Table of gap between filled and empty levels and maximum atomic spin moment for point defects in crystals that contain gallium

The table below lists the gap between filled and empty levels and maximum atomic spin moment of 8 point defects in crystals that contain gallium. All values were calculated with r2SCAN+rVV10 in the unnamed code. The calculations start from structures relaxed with another method, PBEsol.

```
crystal,crystal structure,defect,gap between filled and empty levels (eV),max. spin moment of an atom (μB)
TaGaCd2P4,Pmm2,"Ge-doped, cell of 32 atoms",0.00,0.16
AlGaIn2N4,P2_1,"Fe-doped, cell of 32 atoms",0.95,3.57
GaInO3,Cm,"In vacancy (4-fold site), cell of 29 atoms",0.47,0.81
AlGaCu2O4,C2/m,"Cu vacancy, +2.4% biaxial strain in the (10-10) plane, cell of 31 atoms",0.00,0.19
Ga3In4As7,R3m,"In vacancy (site 2 of 4), cell of 41 atoms",0.00,0.14
GaInP2,P-4m2,"P vacancy, cell of 31 atoms",0.00,0.08
Al2GaInO6,Cm,"Pb-doped, cell of 40 atoms",0.11,0.14
Ga3AlAs4,P-4m2,"Fe-doped, +1% biaxial strain in the (001) plane, cell of 32 atoms",0.15,3.43
```

Of all crystals in the table, Fe-doped AlGaIn2N4 has the largest maximum atomic spin moment, at 3.57 μB. The smallest maximum atomic spin moment belongs to the P vacancy in GaInP2, at 0.08 μB. Crystals with a larger maximum atomic spin moment tend to have a larger gap between filled and empty levels as well. The tendency does not hold for the Cu vacancy in AlGaCu2O4 and Pb-doped Al2GaInO6. Although the maximum atomic spin moment is larger for the Cu vacancy in AlGaCu2O4, at 0.19 μB compared with 0.14 μB, its gap between filled and empty levels of 0.00 eV is smaller than the 0.11 eV of Pb-doped Al2GaInO6. For the 4 crystals that contain aluminium, the mean maximum atomic spin moment is 1.83 μB. It is 0.30 μB for all other crystals.